## Computed maximum shift of a host atom and defect formation energy for a set of point defects in crystals that contain antimony

Calculated values (PBE, the unnamed code) of the maximum shift of a host atom and defect formation energy are tabulated for 13 point defects in crystals that contain antimony.

```
crystal     crystal structure                                                             defect  max. shift of a host atom (Å)  defect formation energy (eV)
FeSb3                    Im-3                                Fe-on-Sb antisite, cell of 32 atoms                          0.350                         2.422
NiSb                NiAs type                                       Sb vacancy, cell of 47 atoms                          0.105                         1.966
Ru2SbP                 Pmn2_1                                   P interstitial, cell of 33 atoms                          0.849                         1.705
In4SbP3                  P3m1                  Sb-on-In antisite (site 3 of 4), cell of 32 atoms                          0.123                         1.630
Bi3SbS6                     –                   S vacancy (site 3 of 6), sheet, cell of 29 atoms                          0.215                         1.158
FeSbO4                  I-4m2                                  Fe interstitial, cell of 37 atoms                          0.774                         0.940
Li2Zn2GaSb                 Pm                  Sb-on-Zn antisite (site 5 of 6), cell of 36 atoms                          0.492                         0.704
Na6BiSb                 P-6m2                                  Na interstitial, cell of 25 atoms                          1.435                         0.560
InSbTe3                   P-1  Sb-on-Te antisite (next to 3 In, 2 Sb and 1 Te), cell of 30 atoms                          0.185                         0.413
In3Sb2As               C222_1                                Sb-on-As antisite, cell of 24 atoms                          0.133                         0.252
Ga3In2Sb5                  C2                  In-on-Ga antisite (site 1 of 2), cell of 30 atoms                          0.140                         0.135
Al2InSb3                   Cm                  Al-on-In antisite (site 2 of 2), cell of 24 atoms                          0.132                        -0.103
Ga2SbAs                   R3m                                  Li interstitial, cell of 53 atoms                          0.124                        -0.222
```

Of all entries, the maximum shift of a host atom is largest for the Na interstitial in Na6BiSb, at 1.435 Å, and smallest for the Sb vacancy in NiSb, at 0.105 Å. In this set, the defect formation energy and the maximum shift of a host atom appear unrelated. A mean maximum shift of a host atom of 0.143 Å is found for the 5 crystals that contain indium, against 0.543 Å for the rest.

All defects were taken as neutral. Their energies refer to atoms exchanged with the pure elements.